For 6 films with (010) faces that contain tin, the surface energy, work function and density of states near the Fermi level were calculated with PBEsol in Quantum ESPRESSO 7.5 and are given below.

| crystal | crystal structure | film | surface energy (J/m²) | work function (eV) | DOS within 0.2 eV of the Fermi level (states/eV per atom) |
|---|---|---|---|---|---|
| Na6ZnSn2(010) | C2/m | 5.4 Å | 0.320 | 2.374 | 0.18 |
| Ca2GaSn(010) | Amm2 | 9.1 Å | 0.881 | 3.024 | 0.45 |
| Y2AlSi2Sn(010) | C2/m | 4.2 Å | 1.103 | 3.347 | 0.53 |
| Nb2SnS(010) | Imm2 | 5.3 Å | 1.505 | 4.276 | 1.05 |
| Ge2Sn3Pb(010) | Imm2 | 6.7 Å | 0.635 | 4.505 | 0.34 |
| InPtSn(010) | Pmmn | 9.1 Å | 0.924 | 4.546 | 0.44 |

The highest surface energy belongs to Nb2SnS(010) and the lowest surface energy to Na6ZnSn2(010). Where the density of states near the Fermi level is higher, the surface energy is usually higher too. Ca2GaSn(010) has a higher density of states near the Fermi level than InPtSn(010), 0.45 states/eV per atom against 0.44 states/eV per atom, but a lower surface energy, 0.881 J/m² against 0.924 J/m². This runs against the trend.